9 crystals of four elements are listed below with their effective hole mass and band gap. All values were calculated with PBEsol in ABINIT 10.8.3.

| crystal | structure | hole mass (mₑ) | band gap (eV) |
|---|---|---|---|
| AlGa4In3P8 | Pm | 0.2 | 0.99 |
| Ca4SbPO | I4mm | 0.3 | 1.08 |
| Al2Ga4AsP5 | Cm | 0.3 | 1.31 |
| Al2Ga2SiO8 | C2/m | 3.3 | 3.33 |
| KAlSiO4 | P6_3 | 2.0 | 4.52 |
| TiSnSe4O12 | P-1 | 2.3 | 2.70 |
| ScAl2InN4 | P4mm | 0.5 | 0.55 |
| LiIn2CuSe4 | I-4 | 0.2 | 0.45 |
| Al3Ga2InN6 | P3m1 | 0.7 | 1.00 |

Mean effective hole mass: 2.0 mₑ for the 4 crystals that contain oxygen, 0.4 mₑ for the rest. In most cases, the effective hole mass is larger where the band gap is larger. Compare Al2Ga4AsP5 and Al3Ga2InN6: band gap 1.31 eV against 1.00 eV, effective hole mass 0.3 mₑ against 0.7 mₑ. Despite the larger band gap, Al2Ga4AsP5 has the smaller effective hole mass.